This table brings together the formation energy and volume per atom of 11 crystals of space group Cm that contain tin. The numbers come from calculations with SevenNet-0 in SevenNet 0.13.0. The column with the mean atomic mass needs no calculation, since it follows from the chemical formula.

| crystal | formation energy (eV/atom) | mean atomic mass (u) | volume per atom (Å³) |
|---|---|---|---|
| Si7SnC8 | -0.087 | 26 | 11.226 |
| MgGe2SnN4 | -0.112 | 43 | 14.042 |
| Si4Sn | 0.081 | 46 | 22.718 |
| Ga2Cd3SnO8 | -1.347 | 52 | 13.294 |
| Si7GeSn4 | 0.138 | 62 | 24.927 |
| ZrSnPb2O6 | -1.954 | 72 | 14.735 |
| Sn4Se3S5 | -0.368 | 73 | 25.863 |
| SiSnPbC | 0.506 | 92 | 23.410 |
| GeSnSb4Se8 | -0.231 | 94 | 29.439 |
| Ni3Sn3Bi | -0.186 | 106 | 19.005 |
| GeSnSb4Te8 | -0.093 | 121 | 35.561 |

The volume per atom spans from 11.226 Å³ for Si7SnC8 up to 35.561 Å³ for GeSnSb4Te8. As a rule, though not without exceptions, a crystal with a larger volume per atom in this table also has a higher mean atomic mass. An exception to this trend shows up with Si7GeSn4 and Ni3Sn3Bi. Although Si7GeSn4 has the larger volume per atom of the two (24.927 Å³ against 19.005 Å³), its mean atomic mass is lower, at 62 u against 106 u. Of all the crystals, 4 contain germanium. Their mean volume per atom is 25.992 Å³, against 18.607 Å³ for the remaining ones. These results don't show which of the crystals can be made in practice, and a few of them exist only on paper.